We calculate the Young's modulus, maximum zone-centre phonon frequency without LO shift and elastic constant C11 of 11 crystals of space group R3. We use PET-OMat-S and run the calculations in UPET. The table below shows the results. The formula fixes the mean atomic mass. The calculations do not produce it.

| crystal | mean atomic mass (u) | Young's modulus (GPa) | max. phonon at Γ, no LO shift (cm⁻¹) | C11 (GPa) |
|---|---|---|---|---|
| FeIr3Sn4 | 138 | 127.0 | 195 | 221.2 |
| Pd4SiGe3 | 84 | 45.9 | 284 | 137.4 |
| NiIr3Si4 | 93 | 166.3 | 366 | 332.7 |
| Co3PtSi4 | 61 | 202.0 | 393 | 307.5 |
| Co3MoSi3Ge | 54 | 206.6 | 417 | 274.8 |
| VCr3Si4 | 40 | 260.1 | 466 | 314.0 |
| HfTi2MnO6 | 43 | 171.8 | 562 | 274.6 |
| Cr2InBiO6 | 52 | 165.9 | 606 | 258.9 |
| InCo3O6 | 39 | 251.0 | 643 | 328.1 |
| Al2Ga3InN6 | 38 | 253.9 | 704 | 316.4 |
| NbVAg2O6 | 46 | 45.1 | 822 | 163.5 |

The elastic constant C11 and the Young's modulus tend to rise together. A higher elastic constant C11 usually goes with a higher Young's modulus. An exception is NiIr3Si4 against Co3MoSi3Ge. Its elastic constant C11 is higher (332.7 GPa against 274.8 GPa), yet its Young's modulus is lower (166.3 GPa against 206.6 GPa). Pd4SiGe3 shows the lowest elastic constant C11, 137.4 GPa. NiIr3Si4 shows the highest, 332.7 GPa.